### Crystals that contain hafnium: band gaps

For 9 crystals that contain hafnium, band gaps were calculated with G0W0@PBEsol, using VASP 6.6.1. The table gives the results. These calculations used structures already relaxed with PBE+D3(BJ). The formula alone gives the mean atomic mass. It is not an output of the calculations.

```
crystal,structure,mean atomic mass (u),band gap (eV)
MgHfO3,P4mm,50.16,3.5
ZrHf2S6,P-3m1,71.17,1.6
ZrHf2TeSeS4,Cm,87.00,1.0
ZrHf2Se2S4,C2/m,81.60,1.3
HfSnSe3S,P3m1,94.36,0.9
Hf2SnSe6,P-3m1,105.50,0.9
HfS2,I-42d,80.87,3.1
HfS2,Pa-3,80.87,1.1
Hf2Se3S,P3m1,104.33,1.0
```

The table shows a tendency: a larger band gap goes mostly with a lower mean atomic mass. ZrHf2Se2S4 and HfS2 (Pa-3) go against this. ZrHf2Se2S4 has the larger band gap (1.3 eV against 1.1 eV), yet its mean atomic mass is higher: 81.60 u against 80.87 u. Split the table into the 5 crystals that contain selenium and the rest. The mean band gap is 1.0 eV in the first group and 2.3 eV in the second.